## Calculated defect formation energy, outward shift of the neighbours, density of states near the Fermi level and maximum shift of a host atom of nitrogen vacancies in crystals that contain nitrogen

Using the unnamed code with PBEsol, we calculated the defect formation energy, outward shift of the neighbours, density of states near the Fermi level and maximum shift of a host atom of 7 nitrogen vacancies in crystals that contain nitrogen. The results are tabulated here.

```
crystal     crystal structure                                               defect  defect formation energy (eV)  mean outward shift of neighbours (Å)  DOS within 0.4 eV of the Fermi level (states/eV per atom)  max. shift of a host atom (Å)
TiMoN2                   C2/m  N vacancy (next to 4 Mo and 2 Ti), cell of 31 atoms                          2.93                                   0.1                                                      0.414                           0.07
Zr3HfNb2N6              P-6m2            N vacancy (site 1 of 3), cell of 47 atoms                          3.54                                   0.0                                                      0.345                           0.06
Ta4NbN5                 P-6m2            N vacancy (site 3 of 3), cell of 39 atoms                          5.11                                   0.0                                                      0.166                           0.02
HfTaNb4N6                Amm2  N vacancy (next to 5 Nb and 1 Ta), cell of 23 atoms                          2.88                                   0.0                                                      0.342                           0.05
Nb4WCN4                  P3m1            N vacancy (site 3 of 4), cell of 39 atoms                          3.73                                   0.0                                                      0.328                           0.05
TaNb3N4                  Imm2  N vacancy (next to 5 Nb and 1 Ta), cell of 31 atoms                          3.14                                   0.0                                                      0.321                           0.03
WN                   wurtzite                          N vacancy, cell of 35 atoms                          1.67                                  -0.1                                                      0.647                           0.19
```

Across the set, defect formation energy spans 1.67 eV (the N vacancy in WN) to 5.11 eV (the N vacancy in Ta4NbN5). Where the defect formation energy is higher, the density of states near the Fermi level is usually lower. For the N vacancy in TiMoN2 and the N vacancy in HfTaNb4N6, the trend is reversed: 2.93 eV against 2.88 eV in defect formation energy, but 0.414 states/eV per atom against 0.342 states/eV per atom in density of states near the Fermi level, so the density of states near the Fermi level of the N vacancy in TiMoN2 is higher. Defect energies are for neutral defects, with atoms exchanged with the pure elements.